# Calculated estimated Vickers hardness and Debye temperature of crystals of space group I-4m2

This table holds calculated values for 9 crystals of space group I-4m2. It gives their estimated Vickers hardness and Debye temperature. PET-MAD-S 1.6 in UPET was used. Mean atomic mass is fixed by the formula. It is not an output of the calculations.

```
crystal     estimated Vickers hardness (GPa)  mean atomic mass (u)  elastic Debye temperature (K)
AlIn2Sb2P                               3.67                  88.5                          238.1
AlIn2P3                                 5.41                  58.3                          342.3
AlIn2Sb2As                              3.46                  95.8                          223.3
Ga3SbAs2                                5.62                  80.1                          297.9
AlIn2As3                                4.52                  80.2                          271.8
In3Sb2P                                 3.54                 103.2                          218.7
AlIn2Sb2N                               3.79                  85.7                          240.6
Al8Sb4AsP3                              5.24                  54.4                          351.1
Al3SbAs2                                5.29                  58.8                          339.1
```

The estimated Vickers hardness and the mean atomic mass tend to move in opposite directions. A higher estimated Vickers hardness mostly goes with a lower mean atomic mass. Ga3SbAs2 is an exception. Its estimated Vickers hardness is higher than that of Al8Sb4AsP3 (5.62 GPa against 5.24 GPa). But its mean atomic mass is higher: 80.1 u against 54.4 u. Consider AlIn2Sb2N 3.79 GPa, AlIn2Sb2P 3.67 GPa, AlIn2Sb2As 3.46 GPa. One element goes down a group from each crystal to the next. The estimated Vickers hardness falls every time.